For 10 crystals that contain oxygen, the formation energy, band gap and effective hole mass were computed at the PW91 level in GPAW 26.7.0 and are listed here.

| crystal | formation energy (eV/atom) | band gap (eV) | hole mass (mₑ) |
|---|---|---|---|
| TiO2 (fluorite) | −2.7924 | 1.13 | 0.6 |
| ZrO2 (fluorite) | −3.4541 | 3.35 | 0.7 |
| Y2AlGaO6 (R-3) | −3.0141 | 4.59 | 1.0 |
| YGaO3 (R-3c) | −2.6865 | 3.57 | 1.1 |
| Ba2SrO3 (P-3m1) | −2.5874 | 2.47 | 1.3 |
| SrTiAl2O6 (R32) | −2.8258 | 1.87 | 1.4 |
| HfSnO4 (Cmmm) | −2.5888 | 2.21 | 1.8 |
| HfGeO4 (Cmmm) | −2.5039 | 1.45 | 1.8 |
| TiSiO4 (Cmmm) | −2.7727 | 1.11 | 1.9 |
| KTaO3 (R-3) | −2.6885 | 4.47 | 2.3 |

Y2AlGaO6 came out with the largest band gap, 4.59 eV, while TiSiO4 had the smallest band gap, 1.11 eV. No clear trend linked the band gap to the formation energy in this set of crystals. For the 3 crystals that contain titanium, the mean band gap came to 1.37 eV, compared with 3.16 eV for the others.

PW91 usually gives band gaps smaller than those measured.